## A table of crystals of space group R3m that contain nitrogen with their longitudinal speed of sound and volume per atom

For 10 crystals of space group R3m that contain nitrogen, the longitudinal speed of sound and volume per atom were calculated with SevenNet-l3i5, using SevenNet 0.13.0, and are collected in the table that follows.

| crystal | longitudinal speed of sound (km/s) | volume per atom (Å³) |
|---|---|---|
| AlIn4N5 | 5.78 | 15.0 |
| TiWCN | 6.51 | 10.2 |
| Ti2SiN | 8.00 | 12.5 |
| HfMoCN | 6.35 | 11.2 |
| HfCrCN | 5.59 | 10.5 |
| AlInSbN | 3.99 | 22.3 |
| Zr2Hf2CN2 | 5.75 | 14.1 |
| BaSrNF | 3.97 | 21.5 |
| GaIn3As2N2 | 4.14 | 20.6 |
| ZrHf4CN4 | 5.98 | 12.0 |

Among these crystals, Ti2SiN has the highest longitudinal speed of sound and BaSrNF the lowest. A larger volume per atom is generally accompanied by a lower longitudinal speed of sound in this table. The tendency does not hold in every case. Compare Ti2SiN and HfCrCN: the former has the larger volume per atom (12.5 Å³ against 10.5 Å³), but its longitudinal speed of sound is higher (8.00 km/s against 5.59 km/s). For the 3 crystals that contain indium, the mean longitudinal speed of sound amounts to 4.64 km/s, compared with 6.02 km/s for the remainder of the table.